The table below lists effective electron mass and band gap for 18 crystals of 5 elements. All values were calculated at the PBEsol level with VASP.

```
crystal,structure,electron mass (mₑ),band gap (eV)
Y2Sc4AlGaN8,Cmmm,0.3,0.351
ZnCd3Te2SeS,Cm,0.1,0.486
KLiTaNbS6,R3,0.5,0.549
Mg2Cd6Te3Se4S,Cm,0.1,0.688
Cs2AgBiI4Br2,I4/mmm,0.2,0.729
Al2GaBP2N2,Pm,0.4,0.769
Al2GaCd3As3Se3,Cm,0.1,0.771
ZrHfW2N4O4,P1,0.9,0.856
Rb2CaSnIBr5,Pmmm,0.2,0.977
Li2Ga4CuAgS8,Amm2,0.2,1.164
Cs2Pb2I3Br2Cl,Fmmm,0.2,1.255
SrHfSnPbO6,P4/mmm,0.4,2.092
CsRbKCrF6,F-43m,2.6,2.348
BaSrHfTiO6,Pmm2,0.6,2.463
LuNbSiGeO8,I-4m2,2.3,2.988
Cs3LiIBrCl2,P4/mmm,0.5,3.435
Li2H6SeSO10,P1,0.9,4.057
YSc2AlSi4O14,C2,5.0,4.342
```

Of the crystals listed, YSc2AlSi4O14 has the largest band gap, at 4.342 eV, and Y2Sc4AlGaN8 the smallest, at 0.351 eV. In general, the effective electron mass is larger where the band gap is larger. The relation is a tendency, not a rule. Al2GaCd3As3Se3 and Y2Sc4AlGaN8 do not follow this tendency. Al2GaCd3As3Se3 has the larger band gap (0.771 eV against 0.351 eV), but its effective electron mass (0.1 mₑ) is smaller than that of Y2Sc4AlGaN8 (0.3 mₑ). The 6 crystals that contain oxygen have a mean band gap of 2.800 eV. For the others the mean is 1.127 eV. Measured band gaps are usually larger than those from PBEsol.